### Crystals of space group Pmmm compared by Young's modulus and volume per atom

Here we compare 20 crystals of space group Pmmm by their Young's modulus and volume per atom. All values come from calculations with SevenNet-0 in SevenNet.

\begin{tabular}{lrr}
\hline
crystal & Young's modulus (GPa) & volume per atom (Å³) \\
\hline
Mn2Fe4CoNi & 144.66 & 11.7 \\
Cs2CdPbBr3Cl3 & 23.43 & 36.7 \\
MnCoNi2 & 123.99 & 11.1 \\
CoNi2Mo & 176.07 & 12.0 \\
MnNi5CuPt & 138.90 & 11.8 \\
LiLaGeP2 & 39.93 & 19.9 \\
BaSrZrTiO6 & 215.98 & 13.9 \\
IrRu2MoO8 & 169.65 & 11.2 \\
AlGaPt10P2 & 91.15 & 15.4 \\
MnInNiRh & 93.17 & 15.0 \\
CoNiPd4Sn2 & 111.90 & 15.4 \\
ZrNbO4 & 159.57 & 12.8 \\
CoCuAuSn & 49.12 & 15.6 \\
CoNi2W & 212.20 & 12.1 \\
MgTiB4 & 284.59 & 8.9 \\
AlRhMo & 75.95 & 17.6 \\
MnCoNi5Ir & 166.54 & 11.5 \\
MnFe2Ni5 & 136.23 & 11.2 \\
Ti2INF2 & 127.16 & 15.8 \\
MnCoNi5Pt & 157.38 & 11.7 \\
\hline
\end{tabular}

In most cases, a crystal with a larger volume per atom shows a lower Young's modulus. The tendency does not hold for BaSrZrTiO6 and MnCoNi2. Although BaSrZrTiO6 has a larger volume per atom (13.9 Å³ against 11.1 Å³), its Young's modulus is higher than that of MnCoNi2 (215.98 GPa against 123.99 GPa). The comparison of CoNi2W with MnFe2Ni5 shows the same kind of departure. With 12.1 Å³ against 11.2 Å³, CoNi2W has the larger volume per atom, but its Young's modulus of 212.20 GPa is higher than that of MnFe2Ni5, which is 136.23 GPa.